Below are effective hole mass, effective electron mass, band gap and formation energy of 12 crystals of space group Cm, calculated with PBEsol using VASP.

| crystal | hole mass (mₑ) | electron mass (mₑ) | band gap (eV) | formation energy (eV/atom) |
|---|---|---|---|---|
| Al6Sb3AsP2 | 0.215 | 0.135 | 0.383 | -0.25 |
| AlIn2As3 | 0.078 | 0.029 | 0.298 | -0.25 |
| MgZn3Hg2Te6 | 0.130 | 0.053 | 0.393 | -0.36 |
| Zn6Te5Se | 0.187 | 0.087 | 1.047 | -0.44 |
| AlB3P2N2 | 0.430 | 0.459 | 0.661 | -0.51 |
| Zn5CdSe3S3 | 0.319 | 0.123 | 1.365 | -0.70 |
| HfTiPb2N4 | 0.740 | 0.445 | 1.959 | -0.73 |
| ScGaB2N4 | 1.199 | 0.801 | 1.968 | -0.76 |
| YScGa4N6 | 1.458 | 0.473 | 2.666 | -0.95 |
| Y2AlGaN4 | 3.250 | 0.199 | 1.305 | -1.14 |
| ScAl3N4 | 2.892 | 0.313 | 3.618 | -1.51 |
| Li3TaNb2O9 | 1.627 | 0.784 | 2.713 | -2.62 |

Where the formation energy is higher, the effective hole mass is mostly smaller. Y2AlGaN4 breaks the pattern relative to Li3TaNb2O9, with a higher formation energy (-1.14 eV/atom vs -2.62 eV/atom) but a larger effective hole mass (3.250 mₑ vs 1.627 mₑ). Y2AlGaN4 tops the table in effective hole mass with 3.250 mₑ, while AlIn2As3 sits at the bottom with 0.078 mₑ. Whether every crystal here can actually be made is not something these calculations tell you. Some are purely hypothetical.